Calculated static permittivity, lattice parameter c and refractive index for crystals of space group R3 that contain nitrogen

I ran PBE calculations in the unnamed plane-wave code for 7 crystals of space group R3 that contain nitrogen, and the table collects their static permittivity, lattice parameter c and refractive index.

| crystal | static relative permittivity | c (Å) | long-wavelength refractive index |
|---|---|---|---|
| Y2Sc3GaN6 | 25.37 | 14.520 | 2.627 |
| Sc2AlN3 | 16.66 | 13.907 | 2.547 |
| Sc3GaIn2N6 | 13.61 | 16.287 | 2.626 |
| Sc3Ga2InN6 | 13.55 | 16.061 | 2.603 |
| Sc3Al2GaN6 | 12.43 | 15.685 | 2.469 |
| AlGa2N3 | 10.07 | 15.531 | 2.331 |
| AlB2N3 | 9.27 | 13.537 | 2.183 |

- As a rule, the higher the refractive index, the higher the static permittivity, although the trend is not strict.
- One exception is Sc3GaIn2N6: its refractive index is higher than that of Sc2AlN3 (2.626 against 2.547), yet its static permittivity is lower (13.61 against 16.66).
- Static permittivity ranges from 9.27 for AlB2N3 up to 25.37 for Y2Sc3GaN6.